# Surface energy and maximum atomic spin moment across a set of films that contain iron

Here we collect 18 films that contain iron and list their surface energy and maximum atomic spin moment. All values were calculated with PBE, using VASP.

| crystal | crystal structure | film | surface energy (J/m²) | max. spin moment of an atom (μB) |
|---|---|---|---|---|
| La2ScFeO6(11-20) | P-6m2 | 3.8 Å | 0.575 | 2.57 |
| FeCo2Se4(001) | C2/m | 5.4 Å | 0.631 | 2.00 |
| TaFeN2(11-20) | P-6m2 | 8.8 Å | 1.343 | 2.64 |
| Fe2SiGe(100) | P2_1 | 4.6 Å | 1.460 | 2.03 |
| FePd(11-20) | R-3m | 6.8 Å | 1.663 | 3.09 |
| Fe3Pd(010) | Cmmm | 8.4 Å | 1.673 | 2.86 |
| FeRh(110) | CsCl type | 4.3 Å | 1.859 | 3.24 |
| Fe3Pt(111) | Cu3Au type | 4.3 Å | 1.895 | 2.90 |
| AlFe(110) | CsCl type | 8.2 Å | 1.941 | 2.11 |
| Fe2CoNi(001) | Cmcm | 6.2 Å | 2.016 | 2.93 |
| Fe2CoRh(001) | Cmcm | 8.3 Å | 2.039 | 3.06 |
| Fe3Ni2Pt(100) | Cmmm | 3.7 Å | 2.176 | 2.99 |
| Fe2Si(10-10) | P-3m1 | 10.2 Å | 2.222 | 2.54 |
| FeNi3(100) | I4/mmm | 5.3 Å | 2.301 | 3.04 |
| FeRu(110) | CsCl type | 10.5 Å | 2.350 | 2.87 |
| FeNi(110) | P4/mmm | 7.1 Å | 2.351 | 2.96 |
| Fe4Co(110) | I4/m | 4.5 Å | 2.588 | 2.92 |
| FeB(001) | Cmcm | 8.8 Å | 3.054 | 1.79 |

Of all the crystals listed, FeB(001) has the highest surface energy (3.054 J/m²) and La2ScFeO6(11-20) the lowest (0.575 J/m²). Knowing the maximum atomic spin moment of a crystal here tells you little about its surface energy. With 2.57 μB and 2.54 μB, La2ScFeO6(11-20) and Fe2Si(10-10) are almost equal in maximum atomic spin moment, yet the surface energy is 0.575 J/m² for La2ScFeO6(11-20) and 2.222 J/m² for Fe2Si(10-10).